Crystals that contain selenium: Young's modulus and elastic constant C12

The table lists Young's modulus and elastic constant C12 for 13 crystals that contain selenium, all calculated with rev-vdW-DF2 in VASP 6.6.1.

```
crystal     structure  Young's modulus (GPa)  C12 (GPa)
WMoSe2S2        P-6m2                  94.68         47
W3MoTe3Se5       P3m1                  84.37         34
NbPtSe2S2        P3m1                  70.86         41
TiWSe2S2         P3m1                  70.81         51
TiSeS           P-3m1                  69.94         26
Sn2TeSe        P4/mmm                  69.50         50
Cd2TeSe        P4/mmm                  65.58         50
ReSeS             R3m                  58.65          9
Al2SeS            R3m                  49.23         27
SnSeS            P3m1                  49.20         30
SiSe2           I-42d                  40.68          0
SnSe2            R-3m                  38.82         25
ZnSnSeS           R3m                  31.49         25
```

- Of the crystals in the table, TiWSe2S2 has the highest elastic constant C12, 51 GPa, and SiSe2 the lowest elastic constant C12, 0 GPa.
- On the whole, the crystals with a higher elastic constant C12 are also those with a higher Young's modulus, with some exceptions.
- Compare Sn2TeSe with W3MoTe3Se5: Sn2TeSe has the higher elastic constant C12, 50 GPa against 34 GPa, and still its Young's modulus (69.50 GPa) is lower than that of W3MoTe3Se5 (84.37 GPa).
- A mean elastic constant C12 of 45 GPa belongs to the 3 crystals that contain tellurium. For the remaining crystals it is 28 GPa.